Estimated Vickers hardness, isotopically pure lattice thermal conductivity at 300 K and volume per atom in crystals of two elements, calculated values

The estimated Vickers hardness, isotopically pure lattice thermal conductivity at 300 K and volume per atom of 14 crystals of two elements are given below. Each value is a calculated result. The calculations used PET-OMAD-S in UPET.

<table>
<tr><th>crystal</th><th>estimated Vickers hardness (GPa)</th><th>lattice thermal conductivity at 300 K, single isotopes (W/(m K))</th><th>volume per atom (Å³)</th></tr>
<tr><td>GaSb (zinc blende)</td><td>3.9</td><td>28.8</td><td>28.51</td></tr>
<tr><td>InAs (zinc blende)</td><td>4.0</td><td>21.5</td><td>28.27</td></tr>
<tr><td>InP (P4_2/mnm)</td><td>3.2</td><td>21.1</td><td>26.82</td></tr>
<tr><td>Si3Sn (R3m)</td><td>5.2</td><td>39.2</td><td>23.28</td></tr>
<tr><td>AlAs (zinc blende)</td><td>5.5</td><td>63.8</td><td>22.90</td></tr>
<tr><td>GaAs (wurtzite)</td><td>5.5</td><td>27.5</td><td>22.71</td></tr>
<tr><td>SiGe (zinc blende)</td><td>7.0</td><td>155.0</td><td>21.20</td></tr>
<tr><td>Si7Ge5 (P3m1)</td><td>6.9</td><td>44.1</td><td>21.03</td></tr>
<tr><td>GaAs (Pa-3)</td><td>5.7</td><td>10.5</td><td>20.89</td></tr>
<tr><td>Si9Ge (Imm2)</td><td>7.5</td><td>45.5</td><td>20.26</td></tr>
<tr><td>BP (wurtzite)</td><td>20.8</td><td>471.1</td><td>11.56</td></tr>
<tr><td>SiC (wurtzite)</td><td>28.1</td><td>536.8</td><td>10.36</td></tr>
<tr><td>SiC (P6_3mc)</td><td>26.6</td><td>401.2</td><td>10.35</td></tr>
<tr><td>BN (wurtzite)</td><td>54.5</td><td>1176.6</td><td>5.87</td></tr>
</table>

Crystals with a larger volume per atom mostly have a lower estimated Vickers hardness. This is a tendency, not a strict rule. Compare SiGe with GaAs (Pa-3). The volume per atom is larger for SiGe, at 21.20 Å³ against 20.89 Å³. The estimated Vickers hardness of SiGe, 7.0 GPa, is nevertheless higher than that of GaAs (Pa-3), 5.7 GPa. BN has the highest estimated Vickers hardness in the table, at 54.5 GPa. InP has the lowest, at 3.2 GPa.